**Density and volume per atom of crystals that contain bromine**

We calculated the density and volume per atom of 13 crystals that contain bromine. The method was PBE+D3, and the program was CP2K.

| crystal | density (g/cm³) | volume per atom (Å³) |
|---|---|---|
| KBr (rock salt) | 2.613 | 37.82 |
| Cs2LiInBr6 (Fm-3m) | 4.255 | 33.84 |
| AlAuBr4 (R-3m) | 5.801 | 25.93 |
| K2SnBr6 (P4/mnc) | 3.693 | 33.79 |
| AuBr (zinc blende) | 7.943 | 28.94 |
| LiH2BrO (Cmcm) | 2.803 | 12.42 |
| Ag2IBr (Imma) | 6.658 | 26.35 |
| CdBr2 (R-3m) | 5.097 | 29.56 |
| Li2H4BrClO2 (P2_1/m) | 2.350 | 11.68 |
| Rb2SnBr6 (Fm-3m) | 3.999 | 35.49 |
| Cs2GeSnBr6 (P4/mmm) | 4.173 | 37.27 |
| Mg4SbBr2N (I-4m2) | 3.792 | 21.50 |
| CaBr2 (fluorite) | 3.636 | 30.43 |

The volume per atom does not follow the density in any clear way here. A crystal's density depends only on the mean atomic mass and the volume per atom. Divide the first, in u, by the second, in Å³. Multiplying by 1.6605 gives the density in g/cm³. KBr has the largest volume per atom in the table, 37.82 Å³. Li2H4BrClO2 has the smallest, 11.68 Å³.

Not every crystal here may be possible to make. Calculations of this kind cannot tell, and some are known only on paper.